**Calculated formation energy, Fermi velocity and transverse speed of sound of crystals of space group Pmmm**

Calculated formation energy, Fermi velocity and transverse speed of sound are tabulated for 8 crystals of space group Pmmm. Calculations were done with PBE in the unnamed plane-wave code.

\begin{tabular}{lrrr}
\hline
crystal & formation energy (eV/atom) & mean Fermi velocity (×10⁵ m/s) & transverse speed of sound (km/s) \\
\hline
Zn2NiPd & -0.39 & 7.87 & 2.506 \\
Zn2NiCu & -0.16 & 6.56 & 2.228 \\
TiVSi2 & -0.41 & 3.66 & 3.501 \\
HfWSiGe & -0.06 & 5.41 & 2.456 \\
NiPtW2 & -0.06 & 3.46 & 2.326 \\
TiTaSi2 & -0.39 & 4.99 & 3.074 \\
Ti2CdPb & 0.05 & 3.02 & 2.228 \\
ZrTiSi2 & -0.52 & 4.41 & 2.683 \\
\hline
\end{tabular}

A tendency is seen: as the transverse speed of sound rises, the formation energy mostly falls. The trend is not followed by HfWSiGe and Zn2NiCu. The transverse speed of sound of HfWSiGe is higher (2.456 km/s, against 2.228 km/s for Zn2NiCu), while the formation energy of HfWSiGe, at -0.06 eV/atom, is higher than the -0.16 eV/atom of Zn2NiCu. Averaged over the 4 crystals that contain silicon, the transverse speed of sound is 2.928 km/s. Over the remaining crystals it is 2.322 km/s.